For 10 crystals that contain boron, the density, shear modulus, transverse speed of sound and bulk modulus were calculated with AM05, using VASP 6.6.1, and are listed in the table.

\begin{tabular}{lrrrr}
\hline
crystal & density (g/cm³) & shear modulus (GPa) & transverse speed of sound (km/s) & bulk modulus (GPa) \\
\hline
B3PN2 (I-4m2) & 3.34 & 254.09 & 8.727 & 275 \\
B3PN2 (Imm2) & 3.32 & 252.71 & 8.728 & 272 \\
LaB6 (Pm-3m) & 4.80 & 133.66 & 5.275 & 180 \\
BaB6 (Pm-3m) & 4.39 & 133.43 & 5.513 & 149 \\
BAs (zinc blende) & 5.23 & 128.69 & 4.961 & 140 \\
B4SbAs3 (P-43m) & 5.52 & 113.77 & 4.539 & 128 \\
B2SbAs (P-4m2) & 5.77 & 102.49 & 4.214 & 119 \\
B4Sb3As (P-43m) & 5.98 & 93.66 & 3.958 & 112 \\
BSb (zinc blende) & 6.15 & 86.52 & 3.752 & 105 \\
CaB6 (Pm-3m) & 2.47 & 84.16 & 5.838 & 152 \\
\hline
\end{tabular}

Crystals with a higher transverse speed of sound tend to have a lower density. The trend does not hold for B3PN2 (I-4m2) and CaB6. Although B3PN2 (I-4m2) has a higher transverse speed of sound (8.727 km/s versus 5.838 km/s), its density is higher, at 3.34 g/cm³ compared with 2.47 g/cm³. The highest density in the table belongs to BSb, at 6.15 g/cm³, and the lowest to CaB6, at 2.47 g/cm³. Taking only the 4 crystals that contain antimony, the density averages 5.86 g/cm³. The remaining crystals average 3.92 g/cm³.